**Crystals of space group C222_1: calculated band gap and mean nearest-neighbour distance**

For 11 crystals of space group C222_1, we calculated the band gap and mean nearest-neighbour distance with PBEsol, using GPAW. The results are given below.

| crystal | band gap (eV) | mean nearest-neighbour distance (Å) |
|---|---|---|
| K4ZnBi2 | 0.49 | 3.143 |
| CsLaSi4 | 0.00 | 2.675 |
| BaCaSi4 | 0.00 | 2.641 |
| AlIn2As3 | 0.37 | 2.520 |
| Zn3Te2Se | 1.17 | 2.509 |
| Si2Ge3Sn | 0.36 | 2.444 |
| Al3AsP2 | 1.37 | 2.387 |
| Zn5TeSeS3 | 1.31 | 2.379 |
| Na2ZnPbO4 | 0.87 | 2.048 |
| SnO2 | 2.21 | 1.931 |
| SnSiO4 | 3.00 | 1.693 |

Where the mean nearest-neighbour distance is larger, the band gap is usually smaller. Compared with BaCaSi4, K4ZnBi2 has a larger mean nearest-neighbour distance (3.143 Å against 2.641 Å) but a larger band gap (0.49 eV against 0.00 eV), contrary to the trend. A second exception is found for Al3AsP2 and Na2ZnPbO4. Al3AsP2 has the larger mean nearest-neighbour distance of the two (2.387 Å against 2.048 Å), yet its band gap is larger than that of Na2ZnPbO4 (1.37 eV against 0.87 eV). Values of the mean nearest-neighbour distance lie between 1.693 Å, for SnSiO4, and 3.143 Å, for K4ZnBi2.